### Exercise: mean nearest-neighbour distance and density for crystals of space group R3

The table holds calculated mean nearest-neighbour distance and density for 11 crystals of space group R3. The method was PET-OMat-S, and the program was UPET. The mean atomic mass does not come from the calculations. It is found from the formula alone.

| crystal | mean nearest-neighbour distance (Å) | mean atomic mass (u) | density (g/cm³) |
|---|---|---|---|
| CoIrW3Mo3 | 2.523 | 136 | 14.9 |
| LaFeBi2O6 | 2.165 | 71 | 7.7 |
| Al2Se3 | 2.373 | 58 | 3.8 |
| Cd2WGeO6 | 2.013 | 58 | 6.8 |
| Ga3InS6 | 2.431 | 52 | 4.3 |
| Mg2NbAlS6 | 2.390 | 36 | 2.9 |
| V3CrO6 | 2.019 | 30 | 4.7 |
| Sc2FeCoO6 | 1.988 | 30 | 4.7 |
| Li2ZrMoO6 | 1.952 | 30 | 4.5 |
| VMn2AlO6 | 1.908 | 28 | 4.6 |
| CrAl3O6 | 1.889 | 23 | 4.2 |

As a rule, the mean atomic mass is higher in the crystals whose mean nearest-neighbour distance is larger. The rule is not strict. The trend has exceptions. One is Ga3InS6. Its mean nearest-neighbour distance is 2.431 Å, above the 2.165 Å of LaFeBi2O6. But its mean atomic mass, 52 u, is lower than the 71 u of LaFeBi2O6. Compare Mg2NbAlS6 and Cd2WGeO6 as well. The mean nearest-neighbour distance is 2.390 Å for Mg2NbAlS6 and 2.013 Å for Cd2WGeO6. The larger mean nearest-neighbour distance thus belongs to Mg2NbAlS6. Even so, the mean atomic mass of Mg2NbAlS6 (36 u) is lower than that of Cd2WGeO6 (58 u). The mean nearest-neighbour distance ranges from 1.889 Å for CrAl3O6 to 2.523 Å for CoIrW3Mo3.